The table below lists the volume per atom and maximum zone-centre phonon frequency without LO shift of 9 crystals of space group R3m, calculated with PET-MAD-S 1.6 in UPET 0.3.1. The mean atomic mass in the table is not a calculated result but follows directly from the chemical formula.

```
crystal,mean atomic mass (u),volume per atom (Å³),"max. phonon at Γ, no LO shift (cm⁻¹)"
Hg5Se2S3,125.71,27.56,267.7
Be2Cd2Te3Se,88.08,27.04,516.0
AlIn6P7,66.62,24.93,438.3
Al7As6P,47.81,22.56,440.6
Si9Ge5,43.99,21.03,491.7
HfSi4Ge4C,59.34,19.75,756.1
In2Au2C3,94.23,16.72,541.6
Ga2Au2C3,81.35,14.25,617.8
HfTiN2,63.59,13.31,530.7
```

Crystals with a larger volume per atom tend to have a lower maximum zone-centre phonon frequency without LO shift, though the trend is not strict. Among the crystals that break the pattern are HfSi4Ge4C and HfTiN2, where a larger volume per atom for HfSi4Ge4C (19.75 Å³ against 13.31 Å³) goes with a higher maximum zone-centre phonon frequency without LO shift (756.1 cm⁻¹ against 530.7 cm⁻¹). A mean maximum zone-centre phonon frequency without LO shift of 638.5 cm⁻¹ is found for the 3 crystals that contain carbon, compared with 447.5 cm⁻¹ for all other entries.